## Crystals that contain gallium: calculated transverse speed of sound, estimated Vickers hardness, formation energy and longitudinal speed of sound

The transverse speed of sound, estimated Vickers hardness, formation energy and longitudinal speed of sound of 14 crystals that contain gallium are listed below. They were computed with UPET, using PET-MAD-S 1.6.

```
crystal        structure  transverse speed of sound (km/s)  estimated Vickers hardness (GPa)  formation energy (eV/atom)  longitudinal speed of sound (km/s)
Ga3In2N5             R3m                              3.46                             11.72                      -0.372                                6.41
Al3GaSb3As           R3m                              2.60                              4.51                      -0.309                                4.60
AlGa5As2P4          P3m1                              3.28                              6.86                      -0.356                                5.62
Al3Ga3SbAs3P2         Cm                              3.11                              6.14                      -0.479                                5.38
Al2GaBSb4             Cm                              2.73                              5.54                      -0.012                                4.70
AlGa6InSb6As2       Imm2                              2.30                              4.24                      -0.244                                4.06
AlGa4As5             R3m                              2.86                              6.10                      -0.479                                4.89
Al4GaP4N            Imm2                              4.43                              8.50                      -0.677                                7.59
Ga2InSb2As          Imm2                              2.27                              4.30                      -0.266                                4.00
GaIn3Sb2P2          Cmm2                              2.25                              4.00                      -0.250                                4.13
Ga2BP3            Cmc2_1                              4.27                             10.98                      -0.406                                7.05
AlGaInAs3             Cm                              2.66                              5.24                      -0.470                                4.72
AlGa2In3N6            Cm                              3.57                             11.98                      -0.498                                6.59
AlGa2Sb2As          Imm2                              2.58                              5.03                      -0.313                                4.47
```

In most cases, a higher longitudinal speed of sound goes with a lower formation energy. Compare Ga3In2N5 with AlGa4As5. The longitudinal speed of sound is higher for Ga3In2N5 (6.41 km/s) than for AlGa4As5 (4.89 km/s). Still, the formation energy of Ga3In2N5 is higher, at -0.372 eV/atom against -0.479 eV/atom.